# Change in volume per atom, distance to the site's neighbours and gap between filled and empty levels of point defects in crystals that contain oxygen: calculated values

For 17 point defects in crystals that contain oxygen, the change in volume per atom, distance to the site's neighbours and gap between filled and empty levels were computed at the r2SCAN level with the unnamed plane-wave code. The values are given in the table.

```
crystal    crystal structure                      defect  change in volume (%)  mean distance to neighbours (Å)  gap between filled and empty levels (eV)
Al2SiGeO7                 Cm                     3.57% F                  2.12                            1.667                                      0.89
Li2CrO4                 Cmcm                     12.5% V                  0.50                            1.707                                      0.06
Th2SiGeO8              I-4m2  Al-doped, cell of 48 atoms                 -0.24                            1.764                                      0.00
YTaO4                   C2/c                    12.5% Mo                 -0.07                            1.874                                      0.86
WO3                   P6/mmm  Te-doped, cell of 24 atoms                 -0.76                            1.905                                      1.03
NbGaO4                  P2/c  Mo-doped, cell of 48 atoms                 -0.10                            1.979                                      0.61
BiFeO3                   R3c  Sb-doped, cell of 40 atoms                  2.39                            1.996                                      0.00
ZnSiO3                   R-3                      25% Sn                  6.92                            2.020                                      3.79
Ge2N2O                Cmc2_1  In-doped, cell of 40 atoms                  2.42                            2.067                                      0.00
Mg2ZnO3                P-3m1  Li-doped, cell of 54 atoms                 -0.55                            2.160                                      0.00
LiNbO3                   R3c   Y-doped, cell of 40 atoms                  3.16                            2.228                                      0.82
Li2MnO3                 C2/m   P-doped, cell of 36 atoms                  5.55                            2.291                                      0.85
TiO2                P4_2/mnm   S-doped, cell of 24 atoms                  7.91                            2.313                                      1.79
GeNi2O4               spinel  Br-doped, cell of 28 atoms                  5.70                            2.371                                      0.00
GaInO3              P6_3/mmc   S-doped, cell of 30 atoms                  4.13                            2.385                                      1.86
Li2O                    Pnma                     12.5% P                 23.88                            2.458                                      0.04
La3SO3                   R-3  As-doped, cell of 28 atoms                  1.36                            3.062                                      0.04
```

For the 3 crystals that contain silicon, the mean gap between filled and empty levels came to 1.56 eV. For the remaining crystals it came to 0.57 eV. Within this set of crystals, the change in volume per atom showed no clear dependence on the gap between filled and empty levels.